# Calculated values of maximum atomic spin moment, distance to the site's neighbours and change in volume per atom across point defects in crystals that contain vanadium

This data set lists the maximum atomic spin moment, distance to the site's neighbours and change in volume per atom of 9 point defects in crystals that contain vanadium, all calculated with PBE in VASP.

```
crystal    crystal structure                      defect  max. spin moment of an atom (μB)  mean distance to neighbours (Å)  change in volume (%)
V2Mn2O7                 C2/m                      25% Ti                              4.30                             1.86                 -0.10
KVH3        cubic perovskite  Mo-doped, cell of 40 atoms                              2.59                             1.94                  0.18
Ti3VO8                    Pm  Cl-doped, cell of 24 atoms                              1.40                             2.41                  0.49
VInO4                   Cmcm                    16.7% Sn                              0.24                             2.19                  0.57
VCo2Sn               Heusler  Ta-doped, cell of 32 atoms                              1.11                             2.61                  1.18
V3Ga                   Pm-3n                    12.5% Hg                              0.00                             2.77                  1.29
V2CoNiSi2              P-4m2  Ta-doped, cell of 24 atoms                              0.59                             2.63                  1.72
MgVAs2              P6_3/mmc  Au-doped, cell of 32 atoms                              0.90                             2.64                  2.27
VWC2                    Pmm2                       25% B                              0.05                             2.19                  2.50
```

The maximum atomic spin moment is largest for V2Mn2O7 with 25% Ti, with 4.30 μB, and smallest for V3Ga with 12.5% Hg, with 0.00 μB. A larger maximum atomic spin moment mostly goes together with a smaller change in volume per atom in this set, with some exceptions. An example that runs the other way is Au-doped MgVAs2, whose maximum atomic spin moment of 0.90 μB is larger than the 0.24 μB of VInO4 with 16.7% Sn, while its change in volume per atom, 2.27 %, is larger than the 0.57 % found for VInO4 with 16.7% Sn.